For 10 point defects in crystals that contain silicon, the maximum shift of a host atom, outward shift of the neighbours, density of states near the Fermi level and defect formation energy were calculated with PBEsol using the unnamed plane-wave code, and the results are given below.

| crystal | crystal structure | defect | max. shift of a host atom (Å) | mean outward shift of neighbours (Å) | DOS within 0.4 eV of the Fermi level (states/eV per atom) | defect formation energy (eV) |
|---|---|---|---|---|---|---|
| TiNb2MoSi8 | C222 | Nb vacancy, cell of 23 atoms | 0.21 | -0.08 | 0.35 | 3.2 |
| Zr2PtIr3Si4 | P-4m2 | Ir vacancy (5-fold site), cell of 39 atoms | 0.28 | -0.25 | 0.39 | 2.3 |
| NiPtSi2 | Pmc2_1 | Si vacancy (next to 4 Ni, 2 Pt and 2 Si), cell of 31 atoms | 0.11 | 0.02 | 0.26 | 1.7 |
| WSiGe | Amm2 | W-on-Ge antisite (next to 2 Ge, 3 Si and 5 W), cell of 24 atoms | 0.06 | 0.00 | 0.31 | 2.6 |
| Si5Sn3 | P1 | Si-on-Sn antisite (next to 2 Si and 2 Sn), cell of 32 atoms | 0.19 | -0.18 | 0.15 | 0.1 |
| W2MoSi6 | C2/m | Si vacancy (next to 5 Si and 5 W), cell of 26 atoms | 0.11 | -0.02 | 0.35 | 3.1 |
| Ti3Pd3Pt2Si8 | Pm | Si vacancy (next to 3 Pd, 2 Pt, 5 Si and 3 Ti), cell of 31 atoms | 0.32 | -0.05 | 0.50 | 0.9 |
| TaSi2 | P6_222 | Si vacancy, cell of 26 atoms | 0.12 | -0.03 | 0.30 | 1.7 |
| Ti2Si3Ge | C222 | Ti vacancy (site 3 of 3), cell of 23 atoms | 0.14 | -0.05 | 0.45 | 4.0 |
| TiVSi2Ge2 | F222 | V vacancy, cell of 35 atoms | 0.12 | -0.04 | 0.41 | 2.8 |

As a tendency, the outward shift of the neighbours decreases as the maximum shift of a host atom increases, so crystals with a larger maximum shift of a host atom mostly show a smaller outward shift of the neighbours. Compared with the Si-on-Sn antisite in Si5Sn3, the Si vacancy in Ti3Pd3Pt2Si8 has a larger maximum shift of a host atom (0.32 Å against 0.19 Å) but a larger outward shift of the neighbours (-0.05 Å against -0.18 Å), which runs against the trend. The Si vacancy in Ti3Pd3Pt2Si8 has the largest maximum shift of a host atom in the table, 0.32 Å, and the W-on-Ge antisite in WSiGe has the smallest, 0.06 Å. Grouping the crystals shows that the 3 which contain platinum reach a mean maximum shift of a host atom of 0.24 Å, against 0.14 Å for the others.